Calculated elastic constant C11 and elastic constant C33 for crystals of space group P-4m2

The numbers below are calculated, not measured. They give elastic constant C11 and elastic constant C33 for 11 crystals of space group P-4m2, from LDA runs in VASP 6.6.1.

```
crystal    C11 (GPa)  C33 (GPa)
TiSiC2        378.39        317
Si2GeC        135.37        230
MgZn2CdO4     205.35        162
Si3Ge         179.72        150
Si3Sn         148.89        126
ZnCdSe2        99.05         84
CdHgS2         97.31         79
HgCdSe2        83.80         69
ZnHg3Te4       75.18         62
HgCdTe2        70.92         58
CsKMgSe2       39.47         50
```

There is a rough trend. A higher elastic constant C11 mostly comes with a higher elastic constant C33. The trend breaks for Si3Ge and Si2GeC. Their elastic constants C11 are 179.72 GPa and 135.37 GPa, their elastic constants C33 150 GPa and 230 GPa. So Si3Ge has the higher elastic constant C11 but a lower elastic constant C33.